# Computed volume per atom and formation energy of crystals that contain indium

The following table reports calculated values of the volume per atom and formation energy for 10 crystals that contain indium, obtained at the PBEsol level in VASP. Only the mean atomic mass is independent of the calculations, being determined by the formula alone.

| crystal | structure | volume per atom (Å³) | formation energy (eV/atom) | mean atomic mass (u) |
|---|---|---|---|---|
| Al5InP2N4 | P3m1 | 13.83 | -0.807 | 30.6 |
| ScIn3N4 | Cm | 15.16 | -0.455 | 55.7 |
| InNi2CuBi | P3m1 | 16.61 | -0.002 | 100.9 |
| MnInCo | half-Heusler | 17.39 | 0.789 | 76.2 |
| AlIn2SbN2 | I-4m2 | 18.15 | -0.293 | 67.7 |
| In3Pd | I4/mmm | 20.57 | -0.108 | 112.7 |
| Al5In2As7 | I-4m2 | 24.31 | -0.354 | 63.5 |
| In5SbP4 | R3m | 27.13 | -0.141 | 82.0 |
| GaInBiAs | P-4m2 | 29.84 | -0.036 | 117.1 |
| GaInSb2 | Ima2 | 31.57 | -0.078 | 107.0 |

At one end of the range of volumes per atom stands GaInSb2 with 31.57 Å³, at the other Al5InP2N4 with 13.83 Å³. The data suggest that the volume per atom is generally larger in crystals whose mean atomic mass is higher. One pair that goes against it is InNi2CuBi and Al5In2As7. Although InNi2CuBi has the higher mean atomic mass, 100.9 u compared with 63.5 u, its volume per atom of 16.61 Å³ is smaller than the 24.31 Å³ of Al5In2As7. For the 3 crystals that contain nitrogen, the mean volume per atom comes to 15.71 Å³, and for the remaining crystals to 23.92 Å³.